# Films that contain germanium compared by work function and surface energy

The table below gives the work function and surface energy of 9 films that contain germanium, calculated with PBEsol in Quantum ESPRESSO 7.5.

| crystal | crystal structure | film | work function (eV) | surface energy (J/m²) |
|---|---|---|---|---|
| Be2GaCo4Ge(11-20) | R-3m | 3.8 Å | 4.929 | 2.45 |
| WSiGe(110) | I4mm | 4.6 Å | 4.567 | 2.16 |
| PdPtGe2(100) | Pmn2_1 | 5.5 Å | 4.642 | 1.38 |
| ScGe(001) | Cmcm | 9.3 Å | 3.792 | 1.38 |
| Pd2SiGe(100) | P2_1 | 14.8 Å | 4.633 | 0.84 |
| Sr2Ge(010) | Pnma | 7.7 Å | 2.856 | 0.68 |
| Si2GeC(11-20) | R3m | 6.8 Å | 4.608 | 0.66 |
| BaIn2SiGe(100) | I4mm | 6.9 Å | 3.745 | 0.54 |
| LiGe(001) | I4_1/amd | 5.7 Å | 3.521 | 0.53 |

As a rule, the crystals with a larger work function also have a higher surface energy, though the rule is not strict. The tendency does not hold everywhere. Take Pd2SiGe(100) and WSiGe(110): Pd2SiGe(100) has the larger work function, 4.633 eV against 4.567 eV, but its surface energy of 0.84 J/m² is lower than the 2.16 J/m² of WSiGe(110).